# Crystals of four elements: maximum atomic spin moment and mean nearest-neighbour distance

For 8 crystals of four elements, the maximum atomic spin moment and mean nearest-neighbour distance were computed at the r2SCAN+rVV10 level in the unnamed plane-wave code and are listed here.

| crystal | structure | max. spin moment of an atom (μB) | mean nearest-neighbour distance (Å) |
|---|---|---|---|
| TiSi3SnC3 | P3m1 | 0.085 | 1.995 |
| MnCd2Re5Ge4 | Cmmm | 3.650 | 2.602 |
| CrAlCdS4 | Imma | 2.771 | 2.428 |
| Ba2LaRuO6 | P-1 | 1.812 | 2.152 |
| Ba2ZrMnO6 | P4/mmm | 2.516 | 2.136 |
| Li12Mn4SO11 | Amm2 | 3.093 | 1.893 |
| Cs2NaCoF6 | R-3m | 3.116 | 2.186 |
| Na2Li4MnCl8 | I4/mmm | 4.441 | 2.588 |

Na2Li4MnCl8 came out with the largest maximum atomic spin moment, 4.441 μB, while TiSi3SnC3 had the smallest maximum atomic spin moment, 0.085 μB. Crystals with a larger maximum atomic spin moment mostly had a larger mean nearest-neighbour distance as well, though not in every case. Li12Mn4SO11 and Ba2LaRuO6 went against the tendency. The maximum atomic spin moment was larger for Li12Mn4SO11 (3.093 μB) than for Ba2LaRuO6 (1.812 μB), while the mean nearest-neighbour distance of Li12Mn4SO11 (1.893 Å) was smaller than that of Ba2LaRuO6 (2.152 Å). For the 4 crystals that contain manganese, the mean maximum atomic spin moment came to 3.425 μB, compared with 1.946 μB for the others.